What follows are the calculated maximum gap near the Fermi level and maximum atomic spin moment of 15 point defects in crystals that contain silicon. The method was HSEsol, and the program was VASP 6.6.1. The geometries used here were relaxed in advance with PBE.

| crystal | crystal structure | defect | max. gap near the Fermi level (eV) | max. spin moment of an atom (μB) |
|---|---|---|---|---|
| SiGe | P-6m2 | Mn-doped, cell of 36 atoms | 0.3 | 3.805 |
| CrSiTe3 | – | Cr-on-Si antisite, sheet, cell of 30 atoms | 0.7 | 3.453 |
| Si2Ge3SnN8 | Pm | Ge vacancy (site 2 of 3), cell of 27 atoms | 1.0 | 0.665 |
| SiGe3O8 | P2/m | 12.5% N | 2.3 | 0.607 |
| Si2GeN4 | Cc | Ge vacancy, cell of 27 atoms | 2.3 | 0.558 |
| SiO2 | P4_2/mnm | Si vacancy, cell of 23 atoms | 5.2 | 0.489 |
| TiSiC2 | R3m | Ti vacancy, cell of 27 atoms | 0.5 | 0.385 |
| SiS2 | – | Ga-doped, sheet, cell of 24 atoms | 4.0 | 0.326 |
| La3AgSiS7 | P6_3 | 7.14% P | 1.9 | 0.318 |
| Si3GeC4 | P-43m | Li-doped, cell of 32 atoms | 0.9 | 0.306 |
| SiGeSnN4 | Pm | Al-doped, cell of 28 atoms | 1.9 | 0.290 |
| ScTaSi2O8 | I-4m2 | 16.7% Al | 4.3 | 0.189 |
| HfSiC2 | R3m | 3.85% P, +2.25% biaxial strain in the (0001) plane | 1.0 | 0.066 |
| Si | P6_3/mmc | Si interstitial, cell of 37 atoms | 0.6 | 0.000 |
| CaSi2 | P4_332 | Ca vacancy, cell of 23 atoms | 0.2 | 0.000 |

For this set of crystals, the maximum atomic spin moment does not track the maximum gap near the Fermi level.